Lattice parameter a and density in a set of crystals of space group P-6

We calculated the lattice parameter a and density of 8 crystals of space group P-6 with AM05, using VASP 6.6.1. The table shows the results. The mean atomic mass was not calculated with the method above. It follows from the chemical formula.

| crystal | a (Å) | mean atomic mass (u) | density (g/cm³) |
|---|---|---|---|
| Pd6Si2Ge | 6.5396 | 85.26 | 10.04 |
| Zr5TiO6 | 5.2038 | 50.00 | 6.83 |
| Zr3Co3Si2Ge | 6.2946 | 64.36 | 7.35 |
| Hf3Co3Si2Ge | 6.2386 | 93.45 | 10.95 |
| Ta3Co3Si2Ge | 6.1515 | 94.27 | 11.84 |
| Nb3Co3Si2Ge | 6.1798 | 64.92 | 8.07 |
| Ti3Co3Si2Ge | 6.0125 | 49.91 | 6.50 |
| Ti3Co3SiGe2 | 6.0286 | 54.86 | 6.99 |

Ranked by mean atomic mass, the crystals appear in exactly the same sequence as when ranked by density.